### Formation energy and reflectance at 589 nm of crystals of three elements

The table we put together listed the formation energy and reflectance at 589 nm of 16 crystals of three elements, all calculated with PBEsol in VASP.

| crystal | formation energy (eV/atom) | reflectance at 589 nm (%) |
|---|---|---|
| Mg5ZnO6 (P-6m2) | -2.5383 | 9 |
| PbZrO3 (cubic perovskite) | -2.5234 | 24 |
| ZrMo2O8 (C2/m) | -2.4273 | 17 |
| SrGeO3 (cubic perovskite) | -2.3517 | 14 |
| LaInO3 (cubic perovskite) | -2.3014 | 19 |
| CaHF (half-Heusler) | -2.2628 | 8 |
| Ta2PdO6 (Cmmm) | -2.2079 | 19 |
| ZnGeO3 (R-3) | -1.6801 | 14 |
| Ca3SiO (Pm-3m) | -1.5604 | 40 |
| Al6AsN5 (P31m) | -1.1837 | 20 |
| ZnPb3Se4 (Pm-3m) | -0.3996 | 52 |
| Mn4Al5Co (P4/mmm) | -0.3209 | 51 |
| CdHgS2 (P4/mmm) | -0.2916 | 33 |
| ZnWSe4 (Pnc2) | -0.1921 | 52 |
| HgGeSe (P2_1/m) | -0.1322 | 67 |
| CdGeP2 (P-4m2) | -0.0200 | 32 |

As a tendency rather than a strict rule, the crystals with the higher reflectances at 589 nm also had the higher formation energies. One exception was PbZrO3 against ZnGeO3. PbZrO3 had the higher reflectance at 589 nm (24 % against 14 %), yet its formation energy was lower, -2.5234 eV/atom against -1.6801 eV/atom. Of all the crystals, HgGeSe had the highest reflectance at 589 nm, 67 %, and CaHF had the lowest reflectance at 589 nm, 8 %. The 3 crystals that contain selenium had a mean reflectance at 589 nm of 57 %, compared with 23 % for the others.